Values of density and density of states near the Fermi level for a set of crystals of space group P-6m2

Listed below are the density and density of states near the Fermi level of 11 crystals of space group P-6m2, as calculated with optB88-vdW in SIESTA. Do not count the mean atomic mass among the results. You can work it out from the formula.

| crystal | density (g/cm³) | DOS within 0.2 eV of the Fermi level (states/eV per atom) | mean atomic mass (u) |
|---|---|---|---|
| BeSiN2 | 2.8 | 0.1 | 16 |
| BeSiP2 | 2.4 | 0.5 | 25 |
| ScV2N2Cl | 4.7 | 0.8 | 35 |
| BeSiAs2 | 4.1 | 0.5 | 47 |
| CrPI | 4.5 | 0.7 | 70 |
| ZrSnTe2S2 | 5.4 | 0.3 | 88 |
| BaAgAs | 6.3 | 0.0 | 107 |
| Ga2BiBr | 5.5 | 0.3 | 107 |
| NbWTe4 | 8.0 | 0.5 | 131 |
| TaBi2SbCl2 | 8.6 | 0.5 | 132 |
| ReWTe4 | 9.0 | 0.6 | 147 |

Look at the density of states near the Fermi level and mean atomic mass columns side by side. No clear trend appears in this set. Start with the extremes. ScV2N2Cl has the highest density of states near the Fermi level in the table, at 0.8 states/eV per atom. BaAgAs has the lowest, at 0.0 states/eV per atom.